I calculated the formation energy and mean nearest-neighbour distance of 10 crystals of space group P6_3mc with MACE-MPA-0, using MACE 0.3.16, and collect the results in the table below. I obtained the mean atomic mass from the chemical formula alone, not from the calculations.

```
crystal   formation energy (eV/atom)  mean nearest-neighbour distance (Å)  mean atomic mass (u)
TiSnO4                        -2.311                                 1.84                    38
CdO                           -1.136                                 2.23                    64
Mg3Te2Se                      -1.004                                 2.71                    68
LuAuGe                        -0.790                                 2.74                   148
TiC                           -0.494                                 2.06                    30
HgZnTe2                       -0.324                                 2.74                   130
TiCuSn                        -0.223                                 2.63                    77
HgS                           -0.136                                 2.60                   116
TaNbCr4                       -0.073                                 2.57                    80
Ge3C                           0.461                                 2.11                    57
```

- With mean nearest-neighbour distances of 2.71 Å and 2.74 Å, Mg3Te2Se and LuAuGe are almost alike in this respect. Their mean atomic masses, however, are distinctly different: 68 u and 148 u.
- Crystals with a larger mean nearest-neighbour distance tend to have a higher mean atomic mass as well, although the trend is not strict.
- This does not hold for Mg3Te2Se and HgS. Although Mg3Te2Se has the larger mean nearest-neighbour distance (2.71 Å against 2.60 Å), its mean atomic mass (68 u) is lower than that of HgS (116 u).